Crystals that contain manganese: calculated net spin moment per atom and band gap

We calculated the net spin moment per atom and band gap of 6 crystals that contain manganese with LDA in SIESTA. The results are collected in the table below. All structures had first been relaxed with PBE+D3(BJ). The properties were then calculated with another method. Unlike the other columns, the mean atomic mass is fixed by the formula and needs no calculation.

| crystal | structure | net moment per atom (μB) | mean atomic mass (u) | band gap (eV) |
|---|---|---|---|---|
| MnBi2Te4 | R-3m | 0.714 | 140.5 | 0.3 |
| VMn3O8 | R-3m | 0.791 | 28.6 | 0.0 |
| MnBi2Te2Se2 | R-3m | 0.714 | 126.6 | 0.4 |
| MnBi2Te2Se2 | R3m | 0.714 | 126.6 | 0.5 |
| VMn2SbTe5 | P3m1 | 1.275 | 102.3 | 0.0 |
| Mn2FeO6 | Cmce | 0.885 | 29.1 | 0.0 |

Crystals with a larger net spin moment per atom mostly have a smaller band gap. This is a tendency, not a strict rule. Split the table in two groups. The 3 crystals that contain bismuth have a mean band gap of 0.4 eV, and all others have a mean of 0.0 eV.

Measured band gaps are usually larger than those calculated with LDA.